# Densities of states near the Fermi level of crystals that contain tellurium

We ran LAK calculations in VASP for 16 crystals that contain tellurium, and the table gives their densities of states near the Fermi level. These calculations start from structures that had already been relaxed with rev-vdW-DF2. Mean atomic masses are listed for reference. They follow from the formula alone.

| crystal | structure | mean atomic mass (u) | DOS within 0.2 eV of the Fermi level (states/eV per atom) |
|---|---|---|---|
| Nb2Te2SeS | P3m1 | 92 | 1.08 |
| TaRuTe4 | P2/m | 132 | 0.40 |
| GeSb2Te4 | R-3m | 118 | 0.30 |
| PtTe2 | CdI2 type | 150 | 0.37 |
| FeCoTeSe | Pmm2 | 80 | 0.52 |
| V2TeSe2 | R3m | 77 | 0.85 |
| ReTe2 | R3m | 147 | 0.65 |
| Ga2Ge2Te5 | P-3m1 | 103 | 0.35 |
| Ga2TeSe2 | R3m | 85 | 0.25 |
| WSnTe4 | P-6m2 | 135 | 0.31 |
| NiTe2 | CdI2 type | 105 | 0.50 |
| WSnTe4 | P3m1 | 135 | 0.53 |
| NbWTe4 | P-6m2 | 131 | 0.50 |
| PdTe2 | CdI2 type | 121 | 0.46 |
| TaWTe4 | P-6m2 | 146 | 0.46 |
| TiTe2 | CdI2 type | 101 | 0.39 |

Knowing the density of states near the Fermi level of a crystal in this table tells little about its mean atomic mass.